Computed density of states near the Fermi level, mean nearest-neighbour distance, surface energy and work function for films that contain phosphorus

In the following table, 10 films that contain phosphorus are compared by their density of states near the Fermi level, mean nearest-neighbour distance, surface energy and work function, as calculated with PBE in Quantum ESPRESSO.

| crystal | crystal structure | film | DOS within 0.2 eV of the Fermi level (states/eV per atom) | mean nearest-neighbour distance (Å) | surface energy (J/m²) | work function (eV) |
|---|---|---|---|---|---|---|
| Sc5PN4(001) | I4/m | 7.1 Å | 0.0 | 2.213 | 0.7 | 3.8 |
| WP2(010) | Cmc2_1 | 22.4 Å | 0.3 | 2.286 | 1.4 | 4.9 |
| InBP2(11-20) | P3m1 | 5.5 Å | 0.3 | 2.097 | 0.2 | 4.9 |
| MoP2(100) | C2/m | 11.1 Å | 0.4 | 2.414 | 1.5 | 4.6 |
| NbP(11-20) | WC type | 11.6 Å | 0.5 | 2.510 | 2.3 | 4.0 |
| Ti2PN(11-20) | R-3m | 7.9 Å | 0.6 | 2.156 | 1.7 | 4.0 |
| NbMnP2(10-10) | P-3m1 | 11.5 Å | 0.6 | 2.389 | 1.4 | 4.9 |
| HfMoP2(010) | Imm2 | 5.1 Å | 0.7 | 2.447 | 2.3 | 4.3 |
| Nb4PBr(110) | P4mm | 9.5 Å | 0.7 | 2.597 | 1.0 | 4.2 |
| GaInP2(11-20) | R-3m | 5.7 Å | 0.8 | 2.559 | 0.7 | 4.7 |

In most cases, a crystal with a higher density of states near the Fermi level than another also has the larger mean nearest-neighbour distance of the two. The tendency does not hold for Ti2PN(11-20) and MoP2(100): Ti2PN(11-20) has the higher density of states near the Fermi level of the two, 0.6 states/eV per atom against 0.4 states/eV per atom, but its mean nearest-neighbour distance, 2.156 Å, is smaller than that of MoP2(100), 2.414 Å. The highest density of states near the Fermi level belongs to GaInP2(11-20) (0.8 states/eV per atom), the lowest to Sc5PN4(001) (0.0 states/eV per atom).